### Formation energy and maximum atomic spin moment for a set of crystals that contain sodium

The table lists the formation energy and maximum atomic spin moment of 13 crystals that contain sodium, calculated with PBE+U in VASP.

| crystal | formation energy (eV/atom) | max. spin moment of an atom (μB) |
|---|---|---|
| Na4MnAuO5 (Cmcm) | −1.56 | 3.74 |
| Na4V3MnO8 (P-1) | −2.26 | 3.90 |
| Na2Ni2Sb2O7 (C2/m) | −1.42 | 2.05 |
| NaMgMnF6 (C2/c) | −3.16 | 3.82 |
| Na2Ni2B2O7 (Cc) | −1.90 | 2.06 |
| NaMg4VO7 (P6_3mc) | −2.59 | 0.00 |
| KNa4CoO4 (Pmn2_1) | −1.52 | 2.96 |
| NaHf2NiF11 (C2/m) | −3.70 | 1.86 |
| Na2MnInF8 (Cmcm) | −2.88 | 3.83 |
| Na2MnO2F (C2/m) | −2.33 | 3.86 |
| Na8Tl6Co2O9 (P-3) | −1.21 | 2.61 |
| NaFeAs3O9 (P-6c2) | −1.71 | 3.76 |
| NaMnFeO4 (Imma) | −1.83 | 4.26 |

The formation energy ranges from −3.70 eV/atom for NaHf2NiF11 to −1.21 eV/atom for Na8Tl6Co2O9. Neither a rising nor a falling trend of the formation energy with the maximum atomic spin moment can be identified in these data.